Computed ionisation energy and electron affinity of sheets that contain tellurium

The table lists the ionisation energy and electron affinity of 7 sheets that contain tellurium, calculated with PBE+D3(BJ) in GPAW.

| crystal | form | ionisation energy (eV) | electron affinity (eV) |
|---|---|---|---|
| CaAsTe3 | 2 layers | 5.5 | 4.705 |
| GaSbTeSe2 | 2 layers | 5.0 | 4.685 |
| TeI | single layer | 5.4 | 4.577 |
| CuTeBr | 2 layers | 5.1 | 4.204 |
| Sb2Te3 | turned 180°, Te over Te | 4.7 | 4.179 |
| PtTe2 | single layer | 4.7 | 4.035 |
| WMoTe4 | 3 layers | 4.6 | 3.827 |

Crystals with a higher ionisation energy mostly have a larger electron affinity as well. An exception: the ionisation energy of TeI is higher than that of GaSbTeSe2 (5.4 eV against 5.0 eV), but its electron affinity is smaller (4.577 eV against 4.685 eV). Electron affinity: maximum 4.705 eV (CaAsTe3), minimum 3.827 eV (WMoTe4).